For 18 point defects in crystals that contain chlorine, the outward shift of the neighbours, defect formation energy and maximum shift of a host atom were calculated with MACE-MPA-0+D3(BJ), using MACE, and are given below.

\begin{tabular}{lrrrrr}
\hline
crystal & crystal structure & defect & mean outward shift of neighbours (Å) & defect formation energy (eV) & max. shift of a host atom (Å) \\
\hline
Al2Se2BrCl & Pmm2 & Se-on-Cl antisite, −1.2\% biaxial strain in the (001) plane, cell of 24 atoms & -0.163 & 1.87 & 0.17 \\
Zr2TiSnN4Cl4 & Fmm2 & Ti-on-Zr antisite, cell of 36 atoms & -0.057 & 0.59 & 0.21 \\
Cs2Rb2BrCl3 & Pmm2 & Cl-on-Br antisite, +0.8\% biaxial strain in the (100) plane, cell of 32 atoms & -0.038 & -0.27 & 0.07 \\
Nb2Br5Cl3 & Cm & Br-on-Cl antisite (site 2 of 3), cell of 30 atoms & 0.021 & 0.36 & 0.03 \\
AgCl & rock salt & Ag vacancy, cell of 31 atoms & 0.067 & 0.20 & 0.07 \\
MgCl2 & CdI2 type & Mg vacancy, cell of 26 atoms & 0.079 & 7.28 & 0.08 \\
ZrPCl & P3m1 & Cl vacancy, +2.4\% biaxial strain in the (0001) plane, cell of 26 atoms & 0.095 & 3.69 & 0.10 \\
HfNCl & Pmmn & N vacancy, cell of 23 atoms & 0.107 & 3.43 & 0.17 \\
LiCl & rock salt & Li vacancy, cell of 31 atoms & 0.110 & 4.40 & 0.11 \\
Zr4BrN4Cl3 & – & Cl vacancy (site 1 of 2), sheet, cell of 35 atoms & 0.113 & 3.29 & 0.13 \\
Zn3CdCl8 & R-3m & Cd-on-Zn antisite, cell of 24 atoms & 0.129 & 0.02 & 0.14 \\
CsK3Cl4 & Pm-3m & Cl vacancy (next to 6 K), cell of 31 atoms & 0.140 & 4.39 & 0.14 \\
Cs2NaAlCl6 & Fm-3m & Cl vacancy, cell of 29 atoms & 0.186 & 3.24 & 0.19 \\
CdCl2 & R-3m & Cd vacancy, cell of 47 atoms & 0.201 & 3.46 & 0.20 \\
TiGaCl6 & – & Ti vacancy, sheet, cell of 31 atoms & 0.246 & 3.24 & 0.96 \\
ZrCl4 & P2/c & Cl vacancy (2-fold site), cell of 29 atoms & 0.246 & 0.72 & 0.32 \\
ScAlCl6 & R3 & Cl-on-Al antisite, cell of 32 atoms & 0.377 & 7.51 & 0.79 \\
CuBiSCl2 & Cmcm & S vacancy, cell of 29 atoms & 0.573 & 2.93 & 0.97 \\
\hline
\end{tabular}

The calculated outward shift of the neighbours was largest for the S vacancy in CuBiSCl2 (0.573 Å) and smallest for the Se-on-Cl antisite in Al2Se2BrCl (-0.163 Å). Where the outward shift of the neighbours was larger, the maximum shift of a host atom was usually larger too. The tendency did not hold for the Li vacancy in LiCl and the Ti-on-Zr antisite in Zr2TiSnN4Cl4. The Li vacancy in LiCl had an outward shift of the neighbours of 0.110 Å and a maximum shift of a host atom of 0.11 Å, while the Ti-on-Zr antisite in Zr2TiSnN4Cl4 had -0.057 Å and 0.21 Å, so the larger outward shift of the neighbours came with the smaller maximum shift of a host atom.

Defect energies were for neutral defects, with atoms exchanged with the pure elements.